# Calculated change in volume per atom, maximum gap near the Fermi level and distance to the site's neighbours of antimony-doped crystals

All change in volume per atom, maximum gap near the Fermi level and distance to the site's neighbours values for the 7 antimony-doped crystals below were calculated in VASP at the PBEsol level.

| crystal | crystal structure | defect | change in volume (%) | max. gap near the Fermi level (eV) | mean distance to neighbours (Å) |
|---|---|---|---|---|---|
| Zn2TeSe | Pm | Sb-doped, cell of 24 atoms | -0.235 | 0.54 | 2.5741 |
| Al4AsP3 | R3m | Sb-doped, cell of 32 atoms | 1.632 | 0.71 | 2.5652 |
| Be3CdSe3S | R3m | Sb-doped, cell of 32 atoms | 2.631 | 1.51 | 2.4180 |
| MgF2 | P4_2/mnm | Sb-doped, −2.4% biaxial strain in the (001) plane, cell of 24 atoms | 5.584 | 3.03 | 2.2809 |
| In2CdO4 | spinel | Sb-doped, cell of 28 atoms | 1.880 | 0.66 | 2.1839 |
| ZnGa2O4 | spinel | Sb-doped, cell of 28 atoms | 5.663 | 1.15 | 2.1534 |
| La2SiO5 | P2_1/c | Sb-doped, cell of 32 atoms | 3.009 | 2.24 | 1.9710 |

In general, a larger distance to the site's neighbours goes along with a smaller change in volume per atom in this set. The tendency does not hold for every pair. Sb-doped Be3CdSe3S has the larger distance to the site's neighbours (2.4180 Å against 2.1839 Å for Sb-doped In2CdO4), yet its change in volume per atom of 2.631 % is larger than that of Sb-doped In2CdO4, at 1.880 %. Of all the crystals in the table, Sb-doped Zn2TeSe shows the largest distance to the site's neighbours (2.5741 Å) and Sb-doped La2SiO5 the smallest (1.9710 Å). For the 3 crystals that contain oxygen, the mean distance to the site's neighbours comes to 2.1028 Å, and for the others to 2.4596 Å.